Point defects in crystals that contain niobium and their distance to the site's neighbours and density of states near the Fermi level

Table entries give the distance to the site's neighbours and density of states near the Fermi level for 13 point defects in crystals that contain niobium. These values come from r2SCAN calculations carried out in VASP 6.6.1.

| crystal | crystal structure | defect | mean distance to neighbours (Å) | DOS within 0.4 eV of the Fermi level (states/eV per atom) |
|---|---|---|---|---|
| NbSiC2 | Pm | 10% Ta | 2.150 | 0.3 |
| Ti2NbN3 | I4/mmm | W-doped, cell of 30 atoms | 2.151 | 0.4 |
| Nb3MoN4 | P-6m2 | 6.25% C | 2.194 | 0.3 |
| Nb4C3N | P-6m2 | 12.5% W | 2.222 | 0.6 |
| Nb4CN | P2_1/m | 12.5% Hf | 2.248 | 0.4 |
| NbW2CN2 | Amm2 | 25% O | 2.259 | 0.4 |
| HfNbWC3 | P3m1 | 16.7% N | 2.292 | 0.3 |
| NbC | rock salt | 25% Cl | 2.378 | 0.3 |
| TaNbCo3Ru3 | P-4m2 | 8.33% Ir | 2.683 | 1.0 |
| Nb3Ga2 | P4/mbm | Hf-doped, cell of 30 atoms | 2.745 | 0.4 |
| NbRu3 | Cu3Au type | 11.1% Zr | 2.791 | 1.1 |
| NbMo | CsCl type | 6.25% Hf | 2.825 | 0.7 |
| Nb3Sn | Pm-3n | 25% Zn | 2.869 | 1.2 |

The distance to the site's neighbours ranges from 2.150 Å for NbSiC2 with 10% Ta to 2.869 Å for Nb3Sn with 25% Zn. The distance to the site's neighbours and the density of states near the Fermi level tend to increase together. The tendency does not hold for HfNbWC3 with 16.7% N and W-doped Ti2NbN3. Of the two, HfNbWC3 with 16.7% N has the larger distance to the site's neighbours, at 2.292 Å compared with 2.151 Å. Its density of states near the Fermi level, however, is lower: 0.3 states/eV per atom compared with 0.4 states/eV per atom. Averaged over the 5 crystals that contain nitrogen, the distance to the site's neighbours is 2.215 Å. The remaining crystals average 2.592 Å.